I calculated the band gaps of 13 crystals that contain strontium with WC, using Quantum ESPRESSO 7.5, and collected the results in the table below. The geometries were relaxed with r2SCAN in a separate step before I ran these calculations. Note on the mean atomic mass: it is derived from the formula, not from the calculations.

```
crystal                    mean atomic mass (u)  band gap (eV)
SrCd2P2 (P-3m1)                           74.88           0.60
SrZrO3 (cubic perovskite)                 45.37           3.27
BaSrNb2O6 (P4/mmm)                        50.68           0.00
SrCaNi8Sn4 (I422)                         76.58           0.00
SrCd (CsCl type)                         100.02           0.00
SrCd2Sb2 (P-3m1)                         111.19           0.00
Sr3Zr3In2C2 (P-4m2)                       79.02           0.00
SrSi6N8 (Imm2)                            24.55           3.17
Sr3HfTi2O9 (P-3m1)                        45.41           2.23
Sr2ZrTiO6 (Pmm2)                          41.03           2.45
SrVN2 (P2_1/c)                            41.64           0.26
SrSn6N8 (Imm2)                            60.80           1.49
Sr2CrN3 (P-1)                             44.88           0.67
```

As a rule, the mean atomic mass is lower where the band gap is larger, though not in every case. Compare Sr3HfTi2O9 with SrVN2. With 2.23 eV against 0.26 eV, Sr3HfTi2O9 has a larger band gap, yet its mean atomic mass of 45.41 u is higher than the 41.64 u of SrVN2. Averaged over the 4 crystals that contain oxygen, the band gap is 1.99 eV. For the rest it is 0.69 eV.